## Crystals that contain oxygen: mean nearest-neighbour distance and density

Calculations with PET-OMAD-S+D3(BJ), run in UPET, supplied the mean nearest-neighbour distance and density of the 10 crystals that contain oxygen collected in the table below. The mean atomic mass does not come from the calculations at all but simply from the composition in the formula.

| crystal | mean atomic mass (u) | mean nearest-neighbour distance (Å) | density (g/cm³) |
|---|---|---|---|
| SnPbO3 (Imma) | 74.78 | 2.155 | 9.4 |
| Hf3GeO8 (P312) | 61.34 | 1.847 | 3.9 |
| Hf3TiO8 (I-42m) | 59.28 | 1.962 | 9.4 |
| WMoO4 (P-6m2) | 57.30 | 2.023 | 8.5 |
| La3Ti2N3O4 (I-4m2) | 51.54 | 2.121 | 6.6 |
| HfMoO5 (Pm) | 50.63 | 1.884 | 6.4 |
| SnSiO4 (I4_1/a) | 35.13 | 1.731 | 6.1 |
| NaNbO3 (P4/mbm) | 32.78 | 2.069 | 4.7 |
| InP3O9 (Cc) | 27.06 | 1.568 | 3.5 |
| Li8HfO6 (R-3) | 22.00 | 1.895 | 4.4 |

The mean nearest-neighbour distance spans a range from 1.568 Å for InP3O9 up to 2.155 Å for SnPbO3. There is a general trend linking the two properties. Crystals whose density is higher mostly have a mean nearest-neighbour distance that is larger too. The comparison between Hf3TiO8 and La3Ti2N3O4 breaks the pattern. The density is 9.4 g/cm³ for Hf3TiO8 and 6.6 g/cm³ for La3Ti2N3O4, but the mean nearest-neighbour distance of Hf3TiO8, 1.962 Å, is smaller than the 2.121 Å found for La3Ti2N3O4.